The maximum gap near the Fermi level and distance to the site's neighbours of 6 point defects in crystals that contain arsenic fill the table below. None of these numbers is measured. VASP computes them all with LAK.

| crystal | crystal structure | defect | max. gap near the Fermi level (eV) | mean distance to neighbours (Å) |
|---|---|---|---|---|
| BAs | zinc blende | Bi-doped, cell of 54 atoms | 1.637 | 2.2818 |
| AlIn4As5 | R3m | 25% Cd | 0.251 | 2.6972 |
| Al3Ga3AsP5 | Pmm2 | Sn-doped, cell of 24 atoms | 0.759 | 2.6310 |
| Al4AsP3 | P-4m2 | 25% Ge, +1.5% biaxial strain in the (001) plane | 1.548 | 2.4630 |
| In5AsP4 | R3m | 8.33% S | 0.735 | 2.6893 |
| In5As2P3 | I-4m2 | 10% Si | 0.767 | 2.3705 |

Bi-doped BAs has the largest maximum gap near the Fermi level in the table, 1.637 eV, while AlIn4As5 with 25% Cd has the smallest, 0.251 eV. Where the maximum gap near the Fermi level is larger, the distance to the site's neighbours tends to be smaller. With a maximum gap near the Fermi level of 1.548 eV, Al4AsP3 with 25% Ge outranks In5As2P3 with 10% Si at 0.767 eV. Its distance to the site's neighbours, however, comes out larger: 2.4630 Å for Al4AsP3 with 25% Ge against 2.3705 Å for In5As2P3 with 10% Si. The 3 crystals that contain indium have a mean maximum gap near the Fermi level of 0.584 eV, while the others average 1.315 eV.